## Table of band gap, lattice parameter a and density for crystals of space group P3m1 that contain phosphorus

Listed here are 6 crystals of space group P3m1 that contain phosphorus together with their band gap, lattice parameter a and density, as calculated in Quantum ESPRESSO at the PBEsol+D3(BJ) level.

| crystal | band gap (eV) | a (Å) | density (g/cm³) |
|---|---|---|---|
| Al2AsP | 1.6 | 3.90 | 3.1 |
| GaAlP2 | 1.4 | 3.81 | 3.3 |
| AlInP2 | 1.3 | 3.96 | 3.8 |
| AlBP2 | 0.2 | 3.45 | 2.7 |
| Al2InP2N | 0.0 | 3.65 | 3.8 |
| Al2BP2N | 0.0 | 3.32 | 2.8 |

There is a broad tendency for the band gap and the lattice parameter a to rise together, with some exceptions. Al2AsP and AlInP2 run against this trend. The band gap of Al2AsP is larger (1.6 eV versus 1.3 eV), while its lattice parameter a is smaller (3.90 Å versus 3.96 Å).